What we had here were 9 crystals of space group P1, and for each of them we calculated the formation energy and effective hole mass with PBEsol, using VASP 6.6.1.

```
crystal        formation energy (eV/atom)  hole mass (mₑ)
Zn4AsPH2O10                         -1.60             2.9
YScAl2N4                            -1.49             0.5
Al4GaInN6                           -1.09             0.7
Rb2Au2ICl5                          -1.03             0.2
Al2GaAs2P                           -0.42             0.2
PdPt3Te2Se2S4                       -0.29             0.7
PdPtTeSeS2                          -0.29             1.2
Zn5CdW2N8                           -0.28             1.4
Mg3ZnSi4As8                         -0.24             0.2
```

For formation energy, the range ran from -1.60 eV/atom for Zn4AsPH2O10 up to -0.24 eV/atom for Mg3ZnSi4As8. Between formation energy and effective hole mass we found no clear relation in this table.